### Point defects in crystals that contain aluminium: computed outward shift of the neighbours and maximum shift of a host atom

Using UPET 0.3.1 with PET-OMat-S, the outward shift of the neighbours and maximum shift of a host atom were calculated for 10 point defects in crystals that contain aluminium, and the table below gives the values.

| crystal | crystal structure | defect | mean outward shift of neighbours (Å) | max. shift of a host atom (Å) |
|---|---|---|---|---|
| AlInAs2 | P-4m2 | Al vacancy, cell of 31 atoms | -0.28 | 0.31 |
| Al3GaAs3P | Pm | Al vacancy (next to 4 As), cell of 31 atoms | -0.20 | 0.24 |
| AlGa2InAs4 | Pm | As vacancy (next to 3 Ga and 1 In), cell of 31 atoms | -0.16 | 0.95 |
| AlIn3N4 | P3m1 | N vacancy (site 4 of 4), cell of 31 atoms | -0.07 | 0.09 |
| GaAlP2 | R3m | Ga-on-Al antisite, cell of 28 atoms | 0.00 | 0.02 |
| Al5Mo | P6_322 | Mo vacancy, cell of 47 atoms | 0.00 | 0.06 |
| Al5AgS8 | F-43m | Al vacancy (6-fold site), cell of 27 atoms | 0.03 | 0.14 |
| Zr2AlN | P6_3/mmc | Al-on-N antisite, cell of 32 atoms | 0.21 | 0.21 |
| Al2BN3 | – | N vacancy, sheet, cell of 23 atoms | 0.34 | 0.34 |
| AlInTeC | R3m | Al vacancy, cell of 27 atoms | 0.43 | 0.43 |

As far as this table shows, the maximum shift of a host atom cannot be told from the outward shift of the neighbours. The outward shift of the neighbours spans from -0.28 Å for the Al vacancy in AlInAs2 up to 0.43 Å for the Al vacancy in AlInTeC. Taken on their own, the 3 crystals that contain arsenic give a mean outward shift of the neighbours of -0.21 Å, against 0.13 Å for the rest.